The values in the table were not taken from experiment but calculated with r2SCAN in GPAW 26.7.0: they gave the band gaps of 9 crystals of three elements. All crystal structures had been relaxed beforehand with PBE. Only the mean atomic mass was independent of the calculations, being fixed by the formula of each crystal.

```
crystal	structure	mean atomic mass (u)	band gap (eV)
ScPO4	I4_1/amd	23.3	5.05
SiGeO4	I4_1md	27.5	3.38
YTaO4	P-4m2	55.6	2.84
AlGa4P5	I-4	46.1	1.97
AlBAs2	P3m1	46.9	0.46
Ba2HfTe4	I4/mmm	137.7	0.18
YZnIn	Imma	89.7	0.00
Sc2AgAu	Heusler	98.7	0.00
TiVGe2	Pmm2	61.0	0.00
```

On the whole, the mean atomic mass was lower where the band gap was larger. Comparing Ba2HfTe4 with YZnIn gave a counterexample. The band gap of Ba2HfTe4, 0.18 eV, was larger than that of YZnIn, 0.00 eV, whereas its mean atomic mass, 137.7 u, was higher than the 89.7 u found for YZnIn. We split the table into the 3 crystals that contain oxygen and the others. The mean band gap was 3.76 eV for the first group and 0.43 eV for the second.